# Computed maximum atomic spin moments for a set of crystals that contain sodium

For 8 crystals that contain sodium, the maximum atomic spin moments were calculated with HSE06 using the unnamed code, and the results are gathered in the following table. The calculations start from crystal structures that had already been relaxed with PBE. The mean atomic mass listed in the table is not a result of the calculations but follows directly from the chemical formula.

| crystal | structure | mean atomic mass (u) | max. spin moment of an atom (μB) |
|---|---|---|---|
| NaVH3O | P-1 | 15.5 | 0.752 |
| Na4CrPtF12 | R-3m | 31.5 | 1.644 |
| Na2CoRuO4 | C2/m | 33.7 | 2.669 |
| NaVS2 | P-3m1 | 34.5 | 1.781 |
| NaCr2S4 | P2/m | 36.5 | 2.787 |
| NaFe2S4 | P2/m | 37.6 | 2.303 |
| NaNdO2 | I4_1/amd | 49.8 | 2.897 |
| NaNdS2 | R-3m | 57.8 | 2.982 |

There is a general tendency for the maximum atomic spin moment to increase along with the mean atomic mass: a higher mean atomic mass usually goes together with a larger maximum atomic spin moment. The comparison between NaVS2 and Na2CoRuO4 does not fit this picture. The mean atomic mass of NaVS2 is 34.5 u, higher than the 33.7 u of Na2CoRuO4, but the maximum atomic spin moment of NaVS2 is smaller, at 1.781 μB compared with 2.669 μB. Of all the crystals listed, NaNdS2 shows the largest maximum atomic spin moment (2.982 μB), while the smallest maximum atomic spin moment belongs to NaVH3O (0.752 μB).